**Band gap and lattice parameter a across a set of crystals of space group I-42m that contain sulfur**

The table lists 11 crystals of space group I-42m that contain sulfur together with their band gap and lattice parameter a, as calculated with PBEsol in VASP.

| crystal | band gap (eV) | a (Å) |
|---|---|---|
| SrLi2SnS4 | 2.416 | 6.652 |
| ZnGa2S4 | 1.970 | 5.153 |
| Au2HgGeS4 | 0.000 | 5.666 |
| MgAu2GeS4 | 0.000 | 5.593 |
| CdAu2SnS4 | 0.000 | 5.756 |
| CdCu2SnS4 | 0.000 | 5.537 |
| BaAg2GeS4 | 0.504 | 6.725 |
| Al3GaS4 | 0.000 | 7.359 |
| AlAgHg2S4 | 0.488 | 5.757 |
| ZnAu2SnS4 | 0.000 | 5.537 |
| ZnAu2GeS4 | 0.000 | 5.369 |

At the top end of the lattice parameter a column is Al3GaS4 (7.359 Å), and at the bottom end is ZnGa2S4 (5.153 Å). Knowing the lattice parameter a of a crystal in this table tells us little about its band gap. For the 3 crystals that contain zinc, the lattice parameter a comes to 5.353 Å on average, against 6.131 Å for the remaining ones. The lattice parameter a barely separates SrLi2SnS4 from BaAg2GeS4, at 6.652 Å and 6.725 Å, while the band gap does, at 2.416 eV and 0.504 eV.